Density, Young's modulus and bulk modulus for a set of crystals of four elements

For 7 crystals of four elements we tabulate the density, Young's modulus and bulk modulus. These are computed results, obtained with PET-OMAD-S using UPET.

```
crystal,structure,density (g/cm³),Young's modulus (GPa),bulk modulus (GPa)
Zr3Ta2MoC6,P3m1,9.6,404,260
HfSiGe4N8,R3m,7.0,322,240
LiZr4CuSb6,I-42m,7.4,109,89
Al6SbAsP4,C222,3.0,96,73
Al2Ga4SbAs5,Cm,4.8,89,61
MgCdSeS,Cm,4.1,41,52
MgPb3Se2S2,Cm,7.2,67,52
```

Averaged over the 3 crystals that contain antimony, the bulk modulus is 74 GPa. For the remaining crystals it is 151 GPa. There is a tendency, rather than a strict rule, for a higher bulk modulus to accompany a higher Young's modulus.